The table lists the density, Debye temperature and elastic constant C44 of 11 crystals that contain aluminium, calculated with PET-OMAD-S in UPET.

| crystal | structure | density (g/cm³) | elastic Debye temperature (K) | C44 (GPa) |
|---|---|---|---|---|
| AlCuIr | half-Heusler | 10.521 | 160.7 | 17.45 |
| ZrHfAlN3 | I4mm | 8.736 | 647.9 | 144.82 |
| AlRu | NiAs type | 7.726 | 372.1 | 56.17 |
| Al3InAg4 | P-6m2 | 7.638 | 219.3 | 24.51 |
| Nb5Al2C3 | R-3m | 6.719 | 559.4 | 133.24 |
| Al4Pt | I4/mmm | 6.529 | 336.8 | 40.26 |
| AlInSe3 | P6_3/mmc | 5.239 | 232.0 | 33.57 |
| AlIn3As2P2 | R3m | 4.759 | 279.6 | 25.42 |
| AlB2SbP2 | P3m1 | 3.895 | 516.8 | 56.70 |
| Al4AsP3 | R3m | 2.720 | 466.8 | 35.84 |
| CaAl2 | cubic Laves | 2.491 | 457.9 | 36.07 |

ZrHfAlN3 has the highest Debye temperature in the table (647.9 K), and AlCuIr has the lowest Debye temperature (160.7 K). A higher Debye temperature is mostly accompanied by a higher elastic constant C44. Compared with AlRu, Al4AsP3 has a higher Debye temperature (466.8 K against 372.1 K), while its elastic constant C44 is lower (35.84 GPa against 56.17 GPa). Averaged over the 3 crystals that contain indium, the Debye temperature is 243.6 K. The other crystals average 439.8 K.